This section collects density of states near the Fermi level, distance to the site's neighbours and change in volume per atom for 9 niobium-doped crystals. The values are results of PBE+D3(BJ) calculations carried out with VASP.

| crystal | crystal structure | defect | DOS within 0.4 eV of the Fermi level (states/eV per atom) | mean distance to neighbours (Å) | change in volume (%) |
|---|---|---|---|---|---|
| ZrSnTe4 | P-3m1 | Nb-doped, cell of 24 atoms | 0.48 | 2.79 | -1.159 |
| Ta2Se | P4/nmm | Nb-doped, cell of 24 atoms | 0.53 | 2.78 | -0.166 |
| PtSe2 | CdI2 type | Nb-doped, +2.4% biaxial strain in the (0001) plane, cell of 27 atoms | 0.34 | 2.63 | 2.262 |
| TaWSe2S2 | P3m1 | Nb-doped, cell of 24 atoms | 0.36 | 2.52 | -0.127 |
| TiSnTe4 | P3m1 | Nb-doped, cell of 24 atoms | 0.63 | 2.82 | -0.152 |
| TaSnSe4 | P-3m1 | Nb-doped, cell of 24 atoms | 0.32 | 2.64 | -0.143 |
| TaMoSe4 | P-6m2 | Nb-doped, cell of 24 atoms | 0.37 | 2.59 | -0.117 |
| TaWSeS3 | P3m1 | Nb-doped, cell of 24 atoms | 0.35 | 2.46 | -0.120 |
| HfW3S8 | P-6m2 | Nb-doped, cell of 36 atoms | 0.20 | 2.46 | 0.497 |

The change in volume per atom ranges from -1.159 % for Nb-doped ZrSnTe4 to 2.262 % for Nb-doped PtSe2. The change in volume per atom and the distance to the site's neighbours tend to move in opposite directions: a larger change in volume per atom usually comes with a smaller distance to the site's neighbours. Not every pair follows the rule. For Nb-doped PtSe2 the change in volume per atom is 2.262 % and for Nb-doped TaWSeS3 it is -0.120 %, yet the distance to the site's neighbours of Nb-doped PtSe2 (2.63 Å) is larger than that of Nb-doped TaWSeS3 (2.46 Å). Crystals that contain tin, of which there are 3, show a mean change in volume per atom of -0.485 %, while the other crystals average 0.371 %.